The table below gives calculated density and volume per atom for 21 crystals of 5 elements, obtained with PET-OMat-S+D3(BJ) as implemented in UPET. Mean atomic masses are included for reference and are derived from the formulae, not from the calculations.

```
crystal               density (g/cm³)  volume per atom (Å³)  mean atomic mass (u)
CuSnH12N2O6 (P-1)               3.146                 7.638                 14.47
NaLiAlCoO4 (Cm)                 4.275                 8.732                 22.48
AlGa3B4P4N4 (P-6m2)             3.295                14.465                 28.71
ScAlGa2In2N6 (P1)               5.576                13.030                 43.76
SrZrTiPbO6 (F-43m)              6.667                13.198                 52.99
BaSrMnWO6 (F-43m)               6.751                13.768                 55.97
BaSrZn2S2O2 (Amm2)              5.080                18.460                 56.48
Mg2Zn3SnSe3S3 (P31m)            4.058                23.750                 58.05
AlGa2In3Se3S3 (Cm)              4.634                25.203                 70.33
In4Cu4TeSe3S4 (P1)              5.420                23.096                 75.39
Ga2In2TeSeS2 (P31m)             4.965                26.745                 79.97
Rb2CaSnIBr5 (Pmmm)              3.632                39.142                 85.61
Al3GaAg4Te4Se4 (C2)             5.386                27.138                 88.03
Al2Ga2In2Sb5As (Pm)             5.135                29.823                 92.23
MgCd2HgTe2S2 (Cm)               5.473                29.165                 96.13
Bi4Sb4TeSe5S6 (Pm)              6.377                26.532                101.89
ScBi2SbTe3S3 (Cm)               6.288                28.090                106.37
Bi3Sb3Te3Se4S2 (P1)             6.826                28.464                117.00
Hg3AsSe3SI (P6_3mc)             7.152                27.671                119.17
Bi4AsTeSe3Br (Cm)               7.550                29.808                135.53
Bi4AsTe3SeBr (Cm)               7.684                31.388                145.25
```

- Rb2CaSnIBr5 has the largest volume per atom of all entries, at 39.142 Å³. At the other end is CuSnH12N2O6, with 7.638 Å³.
- There is a broad tendency for a higher mean atomic mass to go with a larger volume per atom.
- Hg3AsSe3SI and Rb2CaSnIBr5 go against this tendency. The mean atomic mass of Hg3AsSe3SI is higher (119.17 u compared with 85.61 u), but its volume per atom, at 27.671 Å³, is smaller than the 39.142 Å³ of Rb2CaSnIBr5.
- Of the crystals in the table, 5 contain oxygen. Their mean volume per atom is 12.359 Å³, whereas the others average 26.469 Å³.